Below are the elastic constant C33, mean nearest-neighbour distance and elastic constant C13 of 6 crystals that contain selenium. The values are results of PBEsol calculations carried out with SIESTA.

| crystal | C33 (GPa) | mean nearest-neighbour distance (Å) | C13 (GPa) |
|---|---|---|---|
| WSe3 (P6/mmm) | 168 | 2.4684 | 20.92 |
| NaGaSe2 (I4/mcm) | 108 | 2.6421 | 13.37 |
| AlCdCuHgSe4 (I-4) | 74 | 2.4598 | 59.46 |
| Zn2SeS (P-4m2) | 103 | 2.3811 | 69.56 |
| Mg2TeSe (P-6m2) | 113 | 2.8426 | 28.58 |
| Cd8Te4SeS3 (P3m1) | 86 | 2.5976 | 39.68 |

The mean nearest-neighbour distance is largest for Mg2TeSe (2.8426 Å) and smallest for Zn2SeS (2.3811 Å). Crystals with a higher elastic constant C13 mostly have a smaller mean nearest-neighbour distance. This does not hold for Mg2TeSe and WSe3: Mg2TeSe has the higher elastic constant C13 of the two, 28.58 GPa compared with 20.92 GPa, while its mean nearest-neighbour distance of 2.8426 Å is larger than the 2.4684 Å of WSe3.